## Crystals that contain hafnium: mean nearest-neighbour distance and density

The mean nearest-neighbour distance and density given here for 13 crystals that contain hafnium are computed values. They come from SevenNet-0 calculations carried out with SevenNet 0.13.0. The mean atomic mass in the table comes from the formula alone. No calculation was needed for it.

```
crystal              mean nearest-neighbour distance (Å)  density (g/cm³)  mean atomic mass (u)
HfSiO4 (I-4m2)                                    1.8461             6.43                 45.10
HfTi3N4 (P4/mmm)                                  2.1203             7.68                 47.26
HfTiO4 (P2_12_12_1)                               1.9587             6.61                 48.39
HfTiO4 (P4/mmm)                                   2.1324             7.93                 48.39
ZrHf2SiO8 (Amm2)                                  1.9212             7.35                 50.36
HfNbO4 (Pc)                                       2.0861             8.32                 55.90
ZrHfSO3 (Amm2)                                    2.1571             6.42                 58.30
Zr3HfS8 (P-42m)                                   2.5849             4.75                 59.05
Zr3HfCN3 (P3m1)                                   2.2939             8.50                 63.27
ZrHfTiPb3O9 (Cm)                                  2.0855             8.43                 72.21
Hf4CN2 (Cmme)                                     2.2500            12.98                107.71
Hf2Pd (I4/mmm)                                    2.8895            13.11                154.47
ZrHfRe2W2 (Imm2)                                  2.7929            15.45                168.30
```

The density of ZrHfRe2W2 is the highest in this set, at 15.45 g/cm³. At the other end, Zr3HfS8 has a density of 4.75 g/cm³. The mean atomic mass generally increases with the density. This holds for most, though not necessarily all, of the crystals.

An example against the trend is HfTi3N4. Its density of 7.68 g/cm³ exceeds the 4.75 g/cm³ of Zr3HfS8. Its mean atomic mass of 47.26 u is nonetheless lower than that of Zr3HfS8, which is 59.05 u. The volume per atom is 20.644 Å³ in Zr3HfS8 and 10.223 Å³ in HfTi3N4. This explains why Zr3HfS8 is the less dense of the two despite its heavier atoms. Density is the ratio of mean atomic mass to volume per atom, and the volume term dominates here. These calculations say nothing about whether all the crystals can be made. A few of them exist only on paper.